We look at 8 films with (0001) faces. Their minimum direct gap, ionisation energy and electron affinity were calculated with PBEsol. The code was Quantum ESPRESSO 7.5.

```
crystal       crystal structure                              film  minimum direct gap (eV)  ionisation energy (eV)  electron affinity (eV)
C(0001)                P6_3/mmc                   4.1 Å, H-capped                      3.0                     4.1                    1.08
AlGaO3(0001)                R-3                             8.8 Å                      3.7                     6.7                    2.94
Si3H(0001)                    –  10 Å, H-capped, H at the surface                      1.4                     4.6                    3.82
Si(0001)               P6_3/mmc                  12.6 Å, H-capped                      1.3                     4.5                    3.90
Ge(0001)               P6_3/mmc                  13.2 Å, H-capped                      0.2                     4.3                    4.15
Bi(0001)                   R-3m                             3.9 Å                      0.5                     4.7                    4.22
Sn(0001)               P6_3/mmc                   7.6 Å, H-capped                      0.2                     4.6                    4.43
Te(0001)                 P3_121                            11.9 Å                      0.5                     5.2                    5.00
```

As a rule, a larger minimum direct gap comes with a smaller electron affinity. The rule is not strict. Te(0001) and Ge(0001) are one exception. The minimum direct gap of Te(0001) is larger (0.5 eV against 0.2 eV). But its electron affinity is larger (5.00 eV against 4.15 eV). The largest electron affinity in the table belongs to Te(0001). The smallest belongs to C(0001).